## A table of volume per atom and density for crystals of three elements

Take 15 crystals of three elements. Their volume per atom and density were worked out with SevenNet-l3i5 in SevenNet, and that is what the table shows. Unlike the other columns, the mean atomic mass follows from the formula alone.

| crystal | mean atomic mass (u) | volume per atom (Å³) | density (g/cm³) |
|---|---|---|---|
| Cd4Te3Se (P-43m) | 114 | 34.8 | 5.4 |
| KFeBr4 (P4/mmm) | 69 | 33.4 | 3.4 |
| CdSnAs2 (P-4m2) | 95 | 29.6 | 5.3 |
| MgHgSe2 (P6_3mc) | 96 | 29.1 | 5.5 |
| Ga3BSb4 (R3m) | 88 | 26.1 | 5.6 |
| Ga2AsP (P3m1) | 61 | 22.2 | 4.6 |
| TiAl4Cu (Amm2) | 37 | 15.2 | 4.0 |
| NaGdO2 (I4_1/amd) | 53 | 14.6 | 6.1 |
| La2V2O9 (C2/m) | 40 | 13.7 | 4.9 |
| ScIn3O6 (R3) | 49 | 12.9 | 6.2 |
| NbCrO4 (I-4m2) | 35 | 12.6 | 4.6 |
| ZrTaC2 (Pmm2) | 74 | 12.1 | 10.2 |
| Sc3GaN4 (P4/mmm) | 33 | 11.2 | 4.8 |
| HfVN2 (Ama2) | 64 | 10.4 | 10.2 |
| Al2InN3 (Immm) | 35 | 10.1 | 5.8 |

Cd4Te3Se comes out with the largest volume per atom in the table, 34.8 Å³, while Al2InN3 has the smallest, 10.1 Å³. There is a tendency here: where the mean atomic mass is higher, the volume per atom is usually larger too. Compare ZrTaC2 with TiAl4Cu. The mean atomic mass is higher for ZrTaC2 (74 u against 37 u), but the volume per atom of ZrTaC2 is smaller (12.1 Å³ against 15.2 Å³). The mean volume per atom is 10.6 Å³ for the 3 crystals that contain nitrogen and 21.4 Å³ for all the rest.